The table lists the band gaps of 10 crystals of two elements, calculated with r2SCAN in GPAW 26.7.0. The geometries come from an earlier relaxation with r2SCAN+rVV10. Mean atomic masses are taken from the formulas, not from the calculations.

| crystal | structure | mean atomic mass (u) | band gap (eV) |
|---|---|---|---|
| GeTe | Pnma | 100.1 | 0.34 |
| SnS | Cmcm | 75.4 | 0.31 |
| SnS | rock salt | 75.4 | 0.00 |
| FeBr2 | CdI2 type | 71.9 | 0.00 |
| SnO | Pmn2_1 | 67.4 | 1.67 |
| MoF6 | Im-3m | 30.0 | 4.59 |
| BS | NiAs type | 21.4 | 0.00 |
| HS | zinc blende | 16.5 | 0.00 |
| GeH4 | Cmcm | 15.3 | 0.00 |
| BN | P-6m2 | 12.4 | 4.90 |

Sorting by band gap gives no consistent order in mean atomic mass. Crystals that contain sulfur, 4 in number, show a mean band gap of 0.08 eV, while the others show 1.92 eV.